Crystals that contain lead: calculated volume per atom and density

The volume per atom and density of 13 crystals that contain lead were determined by SevenNet-0 calculations in SevenNet and are presented below. The mean atomic mass requires no calculation and is obtained from the chemical formula.

```
crystal          structure  volume per atom (Å³)  density (g/cm³)  mean atomic mass (u)
TiPbSe3               P4mm                  28.4              5.8                    98
Na4AuPd3Pb4           C222                  23.7              8.4                   120
SrZrHfPbO6             I-4                  14.3              7.7                    66
Cu2PbO2               C2/c                  15.5              7.9                    73
BaHf2PbO6           P4/mmm                  14.6              9.1                    80
Hf2TiPb3O9              Cm                  14.0              9.3                    78
HfPbSO2             P4/mmm                  17.4              8.6                    90
CdPbSe2                R3m                  34.4              5.8                   119
Mg2Pb         antifluorite                  27.7              5.1                    85
Sn2Pb6Te5Se3          Amm2                  32.9              7.4                   147
La2ZrPbO6              R32                  17.5              6.4                    67
Ba2RuPbO6           P4/mmm                  15.3              7.4                    68
HfPbS3                Pnma                  25.0              6.4                    96
```

Among the crystals considered, CdPbSe2 has the largest volume per atom (34.4 Å³), while Hf2TiPb3O9 has the smallest (14.0 Å³). Crystals with a higher mean atomic mass tend to have a larger volume per atom. One departure from the trend concerns BaHf2PbO6 and La2ZrPbO6: the mean atomic mass of BaHf2PbO6 is higher (80 u versus 67 u), yet its volume per atom (14.6 Å³) is smaller than that of La2ZrPbO6 (17.5 Å³). The 3 crystals that contain selenium have a mean volume per atom of 31.9 Å³, compared with 18.5 Å³ for the remaining entries.